We calculated the band gap, work function and mean nearest-neighbour distance of 7 films that contain oxygen with PBE. The runs were done in VASP 6.6.1. The table below collects the results.

\begin{tabular}{lrrrrr}
\hline
crystal & crystal structure & film & band gap (eV) & work function (eV) & mean nearest-neighbour distance (Å) \\
\hline
VMnO4(001) & P2\_1/c & 9.8 Å & 0.0 & 5.37 & 1.812 \\
CuO(101) & P4\_2/mmc & 7.7 Å & 0.0 & 5.43 & 1.882 \\
TiWO4(100) & Cmmm & 10.0 Å & 0.0 & 4.69 & 1.919 \\
TaMoO4(001) & P2\_1/c & 7.4 Å & 0.0 & 4.99 & 1.955 \\
NaCoO2(11-20) & R-3m & 7.3 Å & 0.0 & 3.36 & 1.996 \\
NiO(001) & rock salt & 12.6 Å & 0.0 & 4.30 & 2.055 \\
MnO(001) & rock salt & 6.7 Å & 0.0 & 3.13 & 2.223 \\
\hline
\end{tabular}

Among these crystals, the mean nearest-neighbour distance is largest for MnO(001) (2.223 Å). It is smallest for VMnO4(001) (1.812 Å). In most cases, the crystals with a larger mean nearest-neighbour distance have a smaller work function. CuO(101) and VMnO4(001) form an exception. CuO(101) leads in mean nearest-neighbour distance, with 1.882 Å against 1.812 Å. Its work function is larger nonetheless, with 5.43 eV against 5.37 eV.